Listed below are 19 crystals of two elements together with their mean nearest-neighbour distance and formation energy, as calculated with PET-OMat-S in UPET 0.3.1.

<table>
<tr><th>crystal</th><th>structure</th><th>mean nearest-neighbour distance (Å)</th><th>formation energy (eV/atom)</th></tr>
<tr><td>Nb2Se3</td><td>P2_1/m</td><td>2.5998</td><td>-0.8360</td></tr>
<tr><td>LuTe</td><td>NiAs type</td><td>3.0402</td><td>-1.1454</td></tr>
<tr><td>TaCu2</td><td>cubic Laves</td><td>2.5830</td><td>0.1202</td></tr>
<tr><td>CuPt2</td><td>I4/mcm</td><td>2.5136</td><td>0.0805</td></tr>
<tr><td>CoCu3</td><td>Pmmm</td><td>2.5026</td><td>0.1253</td></tr>
<tr><td>PdSb4</td><td>Ccce</td><td>2.8433</td><td>-0.0685</td></tr>
<tr><td>Si7Ge</td><td>R3m</td><td>2.3707</td><td>0.0077</td></tr>
<tr><td>V3Cu2</td><td>I4/mmm</td><td>2.5368</td><td>0.0251</td></tr>
<tr><td>TiW2</td><td>Fmmm</td><td>2.7431</td><td>-0.0296</td></tr>
<tr><td>Fe2Mo</td><td>P6_3/mmc</td><td>2.4460</td><td>-0.0076</td></tr>
<tr><td>CuS</td><td>Cmcm</td><td>2.1960</td><td>-0.2001</td></tr>
<tr><td>TaP</td><td>I4_1md</td><td>2.5334</td><td>-0.9246</td></tr>
<tr><td>ZnP2</td><td>P4_12_12</td><td>2.2515</td><td>-0.2464</td></tr>
<tr><td>CoNi6</td><td>C2/m</td><td>2.4698</td><td>-0.0034</td></tr>
<tr><td>Pd4Se</td><td>P-42_1c</td><td>2.4873</td><td>-0.1528</td></tr>
<tr><td>Si3Ge13</td><td>Cm</td><td>2.4552</td><td>0.0121</td></tr>
<tr><td>TiMo4</td><td>I4/m</td><td>2.7273</td><td>-0.1249</td></tr>
<tr><td>ZrV2</td><td>cubic Laves</td><td>2.7475</td><td>0.0364</td></tr>
<tr><td>Nb3Ga2</td><td>P4/mbm</td><td>2.5943</td><td>-0.3607</td></tr>
</table>

Of the crystals in the table, CoCu3 has the highest formation energy, at 0.1253 eV/atom, and LuTe the lowest, at -1.1454 eV/atom. Knowing the mean nearest-neighbour distance of a crystal here tells us little about its formation energy, since the two do not appear to be related in any clear way. CoCu3 and TaP have almost equal mean nearest-neighbour distance, 2.5026 Å and 2.5334 Å, yet their formation energy is quite different: 0.1253 eV/atom for the first and -0.9246 eV/atom for the second.